**Calculated lattice parameter c, volume per atom and density for crystals of space group P2_1**

The table gives calculated values of the lattice parameter c, volume per atom and density for 9 crystals of space group P2_1. The calculations were done in SevenNet 0.13.0 with SevenNet-0+D3(BJ). Unlike the other columns, the mean atomic mass was not calculated in the runs but simply worked out from the formula.

```
crystal	mean atomic mass (u)	c (Å)	volume per atom (Å³)	density (g/cm³)
ScTaO4	48.32	5.21	10.9	7.34
LuTaO4	69.99	5.31	11.5	10.07
ZrHfO4	55.62	5.27	11.6	7.93
LuNbO4	55.31	5.34	11.7	7.86
YTaO4	55.64	5.39	12.0	7.70
YNbO4	40.97	5.42	12.2	5.57
SiGeN2O	28.95	5.38	12.8	3.74
SiGeO4	27.45	5.09	15.2	3.00
HfTiSe4	90.37	6.30	21.0	7.15
```

When the crystals are compared, those with a larger volume per atom usually show a lower density, though there may be exceptions. An exception is ZrHfO4: its volume per atom is larger than that of ScTaO4 (11.6 Å³ against 10.9 Å³), yet its density is higher (7.93 g/cm³ against 7.34 g/cm³). For ZrHfO4 the average atomic mass is 55.62 u, compared with 48.32 u for ScTaO4. Because density equals the mean atomic mass divided by the volume per atom, this higher mass is why ZrHfO4 is the denser crystal despite its larger volume per atom.